### Minimum optical phonon frequency, elastic constant C44 and formation energy results for crystals that contain carbon

Calculations with PET-MAD-S 1.6 in UPET 0.3.1 were carried out for 12 crystals that contain carbon. The table lists the resulting minimum optical phonon frequency, elastic constant C44 and formation energy. Unlike the other columns, the mean atomic mass came directly from the composition.

```
crystal           min. optical phonon at Γ (cm⁻¹)  mean atomic mass (u)  C44 (GPa)  formation energy (eV/atom)
K6SeC (P-6m2)                               14.58                  40.7       0.45                       0.148
SiSn3C (R3m)                                21.81                  79.2       5.42                       0.590
GePb2C (P3m1)                               42.68                 124.8      22.15                       0.977
TaRuWC (P-6m2)                              42.78                 119.5      85.08                      −0.241
Ti2GeSnC2 (P3m1)                            64.02                  51.8      43.32                       0.116
Hf5C2N3 (I4/mmm)                            79.59                  95.8     131.95                      −1.654
Nb6CN2 (P312)                              108.74                  66.4      92.45                      −0.915
TaMo2CN2 (P-6m2)                           124.99                  68.8     143.58                      −0.681
Sc4C3 (R-3m)                               136.43                  30.8      75.83                      −0.530
Sc3InC (Pm-3m)                             141.85                  52.3      78.89                      −0.840
NbVC (I-4m2)                               180.80                  52.0      83.24                      −0.430
TiVC2 (P-4m2)                              229.16                  30.7      88.47                      −0.241
```

Of all entries, TaMo2CN2 had the highest elastic constant C44 (143.58 GPa) and K6SeC the lowest (0.45 GPa). Crystals with a higher elastic constant C44 generally had a lower formation energy. TiVC2 and Sc3InC went against this trend. TiVC2 had the higher elastic constant C44 of the two (88.47 GPa against 78.89 GPa), yet its formation energy was higher: −0.241 eV/atom against −0.840 eV/atom. Of the entries, 3 contain nitrogen. Their mean elastic constant C44 was 122.66 GPa, against 53.65 GPa for the others.

Calculations of this kind did not show whether all of these crystals could be synthesised, and some were known only as hypothetical structures.